**Minimum direct gap, ionisation energy and electron affinity for a set of films that contain titanium**

The following table summarises the minimum direct gap, ionisation energy and electron affinity obtained so far for 7 films that contain titanium. Every value comes from a calculation with HSEsol, run in VASP 6.6.1. The structures used here were relaxed beforehand with PBE.

```
crystal,crystal structure,film,minimum direct gap (eV),ionisation energy (eV),electron affinity (eV)
ZrTiO4(100),I-4m2,3.9 Å,5.497,8.3,3.2
CaTi2O5(010),Pmmn,17.6 Å,4.858,7.8,3.4
HfTiO4(010),P2_1/m,3.6 Å,5.550,9.0,3.6
TiSiO4(100),Pmn2_1,8.5 Å,3.743,7.4,3.7
TiPtSi(110),half-Heusler,10.4 Å,0.539,4.5,4.0
Rb2TiCl6(111),Fm-3m,5.9 Å,3.593,7.8,4.2
TiO2(010),Pbca,13.9 Å,3.659,8.9,5.2
```

As the ionisation energy becomes higher, the minimum direct gap generally becomes larger as well, though a few crystals may depart from this pattern. The comparison between TiO2(010) and CaTi2O5(010) runs the other way. Although the ionisation energy of TiO2(010) is higher, at 8.9 eV against 7.8 eV, its minimum direct gap is smaller, at 3.659 eV against 4.858 eV. The highest ionisation energy in the table belongs to HfTiO4(010) (9.0 eV), and the lowest to TiPtSi(110) (4.5 eV).